# Crystals that contain aluminium compared by band gap and effective electron mass

Calculations with r2SCAN, run in GPAW, provide the band gap and effective electron mass of the 7 crystals that contain aluminium in the table below. Unlike the other columns, the mean atomic mass comes from the formula alone, not from the calculations.

\begin{tabular}{lrrr}
\hline
crystal & mean atomic mass (u) & band gap (eV) & electron mass (mₑ) \\
\hline
Al5InP4N2 (Pm) & 33 & 0.87 & 0.250 \\
Al4In2SbAs3P2 (Cm) & 62 & 1.25 & 0.139 \\
CaAl2SnO6 (R32) & 31 & 1.70 & 0.354 \\
AlInO3 (P6\_3/mmc) & 38 & 3.05 & 0.294 \\
Al2TeS2 (I4\_1md) & 49 & 3.12 & 0.513 \\
AlB2N3 (Cmc2\_1) & 15 & 5.03 & 0.842 \\
ZrAl2O5 (Cmcm) & 28 & 5.31 & 1.477 \\
\hline
\end{tabular}

The effective electron mass ranges from 0.139 mₑ for Al4In2SbAs3P2 to 1.477 mₑ for ZrAl2O5. When we move to crystals whose band gap is larger, the effective electron mass mostly becomes larger too.

Compare Al4In2SbAs3P2 with Al5InP4N2: the band gap is 1.25 eV for Al4In2SbAs3P2 and 0.87 eV for Al5InP4N2, while the effective electron mass is 0.139 mₑ and 0.250 mₑ. So the crystal with the larger band gap here has the smaller effective electron mass. Splitting the table, we find a mean effective electron mass of 0.228 mₑ for the 3 crystals that contain indium and of 0.796 mₑ for all others.